## Maximum gap near the Fermi level, change in volume per atom and distance to the site's neighbours of point defects in crystals that contain barium

The unnamed code was used with PBEsol for all entries. The table holds maximum gap near the Fermi level, change in volume per atom and distance to the site's neighbours. It covers 10 point defects in crystals that contain barium.

```
crystal    crystal structure                      defect  max. gap near the Fermi level (eV)  change in volume (%)  mean distance to neighbours (Å)
BaMgF4                Cmc2_1  Zn-doped, cell of 24 atoms                                 5.9                   0.5                           2.0389
Ba2TaAlO6              Fm-3m  Zn-doped, cell of 40 atoms                                 3.4                   1.5                           2.0402
Ba3SiO5               I4/mcm   S-doped, cell of 36 atoms                                 3.4                   4.1                           2.1016
Ba2LaNbO6               C2/m   S-doped, cell of 40 atoms                                 2.8                   2.7                           2.4777
BaWO4                 I4_1/a   P-doped, cell of 24 atoms                                 1.9                   4.4                           2.2706
BaZn2O3                 Immm                    5.56% In                                 1.4                   1.8                           2.1346
BaAgSeF               P4/nmm  Sr-doped, cell of 32 atoms                                 1.2                  -1.1                           2.4619
Ba3BPO3             P6_3/mmc  Si-doped, cell of 48 atoms                                 0.9                   0.3                           3.4384
BaLiP                  P-62m                    16.7% Se                                 0.6                   0.3                           3.1966
BaAu2SnS4             C222_1  In-doped, cell of 32 atoms                                 0.6                  -1.7                           2.4879
```

Si-doped Ba3BPO3 has the largest distance to the site's neighbours in the table, at 3.4384 Å. Zn-doped BaMgF4 has the smallest, at 2.0389 Å. A larger maximum gap near the Fermi level mostly goes with a smaller distance to the site's neighbours. The link is not strict. An exception is S-doped Ba2LaNbO6 compared with BaZn2O3 with 5.56% In. Its maximum gap near the Fermi level is larger: 2.8 eV versus 1.4 eV. Its distance to the site's neighbours is larger: 2.4777 Å versus 2.1346 Å.